Rhodium-doped crystals: maximum atomic spin moment, change in volume per atom, maximum gap near the Fermi level and substitution energy

For 9 rhodium-doped crystals, the table gives the maximum atomic spin moment, change in volume per atom, maximum gap near the Fermi level and substitution energy as calculated in the unnamed code at the r2SCAN level.

```json
[
  {"crystal": "LiNbO3", "crystal structure": "R3c", "defect": "Rh-doped, cell of 40 atoms", "max. spin moment of an atom (μB)": 0.916, "change in volume (%)": -1.2, "max. gap near the Fermi level (eV)": 1.44, "substitution energy (eV)": 8.979},
  {"crystal": "SrTiO3", "crystal structure": "I4/mcm", "defect": "Rh-doped, cell of 40 atoms", "max. spin moment of an atom (μB)": 2.282, "change in volume (%)": -1.1, "max. gap near the Fermi level (eV)": 1.19, "substitution energy (eV)": 8.770},
  {"crystal": "ZnTe", "crystal structure": "zinc blende", "defect": "Rh-doped, cell of 32 atoms", "max. spin moment of an atom (μB)": 1.556, "change in volume (%)": -0.1, "max. gap near the Fermi level (eV)": 0.68, "substitution energy (eV)": 1.939},
  {"crystal": "MgO", "crystal structure": "rock salt", "defect": "Rh-doped, cell of 54 atoms", "max. spin moment of an atom (μB)": 0.737, "change in volume (%)": 0.8, "max. gap near the Fermi level (eV)": 1.19, "substitution energy (eV)": 5.882},
  {"crystal": "GeO2", "crystal structure": "P4_2/mnm", "defect": "Rh-doped, cell of 48 atoms", "max. spin moment of an atom (μB)": 0.555, "change in volume (%)": 0.8, "max. gap near the Fermi level (eV)": 1.51, "substitution energy (eV)": 3.091},
  {"crystal": "GaN", "crystal structure": "wurtzite", "defect": "Rh-doped, cell of 36 atoms", "max. spin moment of an atom (μB)": 1.121, "change in volume (%)": 1.1, "max. gap near the Fermi level (eV)": 0.57, "substitution energy (eV)": 4.913},
  {"crystal": "Si3N4", "crystal structure": "P6_3/m", "defect": "Rh-doped, cell of 42 atoms", "max. spin moment of an atom (μB)": 0.436, "change in volume (%)": 1.4, "max. gap near the Fermi level (eV)": 2.18, "substitution energy (eV)": 7.430},
  {"crystal": "La2MgCoO6", "crystal structure": "R-3", "defect": "Rh-doped, cell of 40 atoms", "max. spin moment of an atom (μB)": 0.782, "change in volume (%)": 1.7, "max. gap near the Fermi level (eV)": 0.83, "substitution energy (eV)": 1.033},
  {"crystal": "LiLa2FeO6", "crystal structure": "R-3", "defect": "Rh-doped, cell of 40 atoms", "max. spin moment of an atom (μB)": 2.457, "change in volume (%)": 1.7, "max. gap near the Fermi level (eV)": 0.38, "substitution energy (eV)": 2.589}
]
```

Crystals with a larger maximum gap near the Fermi level mostly have a smaller maximum atomic spin moment. Rh-doped SrTiO3 and Rh-doped GaN go against this tendency. Rh-doped SrTiO3 has the larger maximum gap near the Fermi level (1.19 eV against 0.57 eV), yet its maximum atomic spin moment is larger: 2.282 μB against 1.121 μB. The maximum gap near the Fermi level is largest for Rh-doped Si3N4, at 2.18 eV, and smallest for Rh-doped LiLa2FeO6, at 0.38 eV.

The defects are neutral. Their energies refer to atoms exchanged with the pure elements.